## Numerical experiment: density of states near the Fermi level, maximum atomic spin moment, volume per atom and degree of spin polarisation near the Fermi level of crystals that contain tellurium

The following table gives the density of states near the Fermi level, maximum atomic spin moment, volume per atom and degree of spin polarisation near the Fermi level of 6 crystals that contain tellurium. The values are results of PBEsol calculations carried out in VASP.

```
crystal,DOS within 0.2 eV of the Fermi level (states/eV per atom),max. spin moment of an atom (μB),volume per atom (Å³),degree of spin polarisation (%)
ZrVTe8 (P422),0.4,0.6,28.5,17.01
PrSbTe (P4/nmm),2.6,1.9,28.3,92.13
NaNiTe2 (C2/c),0.7,0.2,25.0,17.04
MnNiTe2 (P-3m1),0.6,3.3,19.1,8.36
VTeO (Cmmm),0.7,1.7,16.1,72.45
Fe2TeSe (Pmmn),1.0,1.6,16.0,22.54
```

On the whole, the degree of spin polarisation near the Fermi level is higher where the density of states near the Fermi level is higher. The tendency fails for MnNiTe2 relative to ZrVTe8: the density of states near the Fermi level is higher for MnNiTe2 (0.6 states/eV per atom, as against 0.4 states/eV per atom), whereas the degree of spin polarisation near the Fermi level is lower (8.36 %, as against 17.01 %). No crystal in the table exceeds PrSbTe in density of states near the Fermi level (2.6 states/eV per atom), and none falls below ZrVTe8 (0.4 states/eV per atom).